Below are calculated values for 11 crystals that contain germanium. The table gives the minimum direct gaps, computed with HSEsol in VASP. The structures used here were relaxed with PBE before these calculations were made. The mean atomic mass is not a result of the calculations. It follows from the formula.

| crystal | structure | minimum direct gap (eV) | mean atomic mass (u) |
|---|---|---|---|
| Zr2GeO6 | C222 | 6.191 | 39.01 |
| SiGeO4 | P6_3 | 6.168 | 27.45 |
| SiGeO4 | P2_1 | 5.873 | 27.45 |
| TiGe2O6 | C222 | 5.568 | 32.12 |
| Ti2GeO6 | C222 | 5.298 | 29.37 |
| Si3Ge3N8 | Pm | 4.665 | 29.59 |
| HfGeSn2O8 | Cm | 3.869 | 51.38 |
| Hf3GeO8 | Amm2 | 3.786 | 61.34 |
| K2Au2GeSe4 | Fddd | 2.082 | 95.63 |
| SrGeTeS6 | P312 | 0.822 | 53.36 |
| GeSn2Te2Se | P3m1 | 0.583 | 107.37 |

The mean atomic mass and the minimum direct gap tend to move in opposite directions. A higher mean atomic mass usually comes with a smaller minimum direct gap. Zr2GeO6 and Ti2GeO6 go against this. Zr2GeO6 has a higher mean atomic mass (39.01 u against 29.37 u), yet its minimum direct gap is larger (6.191 eV against 5.298 eV).